Net spin moments per atom across crystals of two elements

Below are 13 crystals of two elements. The net spin moments per atom in the table come from LDA calculations run in VASP 6.6.1. The crystal structures were relaxed with PBEsol beforehand, and these calculations use those geometries. The mean atomic mass column needs no calculation, since it is fixed by the formula.

| crystal | structure | net moment per atom (μB) | mean atomic mass (u) |
|---|---|---|---|
| Co2Si | Pnma | 0.052 | 48.65 |
| CeB6 | Pm-3m | 0.076 | 29.28 |
| V3Se4 | C2/m | 0.245 | 66.96 |
| MnN | I4/mmm | 0.000 | 34.47 |
| TiIn2 | P4/mmm | 0.094 | 92.50 |
| FeMo2 | CdI2 type | 0.777 | 82.58 |
| CoSe2 | Pa-3 | 0.000 | 72.29 |
| Fe3O4 | Fd-3m | 0.857 | 33.08 |
| FeB | Pnma | 0.537 | 33.33 |
| CoNi | P4/mmm | 1.099 | 58.81 |
| Fe3Ge | Fm-3m | 1.230 | 60.04 |
| FeSe | NiAs type | 0.790 | 67.41 |
| FeTe | NiAs type | 0.636 | 91.72 |

I could not find a consistent link between the mean atomic mass and the net spin moment per atom in these data. TiIn2 and FeTe have nearly the same mean atomic mass (92.50 u and 91.72 u), but clearly different net spin moments per atom: 0.094 μB and 0.636 μB. The mean net spin moment per atom is 0.804 μB among the 6 crystals that contain iron and 0.224 μB among the others.